In a series of VASP 6.6.1 calculations with PBEsol, the minimum optical phonon frequency, Fermi velocity, lattice parameter c and density were determined for 7 crystals of the CdI2 type that contain nickel, and the table summarizes the outcome.

| crystal | min. optical phonon at Γ (cm⁻¹) | mean Fermi velocity (×10⁵ m/s) | c (Å) | density (g/cm³) |
|---|---|---|---|---|
| Al2Ni | 171 | 6.35 | 6.0474 | 4.6 |
| In2Ni | 64 | 6.05 | 6.3667 | 8.5 |
| FeNi2 | 125 | 3.44 | 6.0607 | 9.0 |
| CoNi2 | 125 | 3.09 | 6.0059 | 9.4 |
| Co2Ni | 128 | 3.35 | 6.0053 | 9.4 |
| Ni2Pd | 99 | 2.54 | 6.1580 | 10.3 |
| Ni2Rh | 116 | 2.75 | 6.1317 | 10.4 |

On the whole, the Fermi velocity is lower where the density is higher, even if not every pair of crystals follows this pattern. One pair that departs from this trend is Ni2Rh and Ni2Pd. Although the density of Ni2Rh is higher (10.4 g/cm³ compared with 10.3 g/cm³), its Fermi velocity of 2.75 ×10⁵ m/s is higher than the 2.54 ×10⁵ m/s found for Ni2Pd.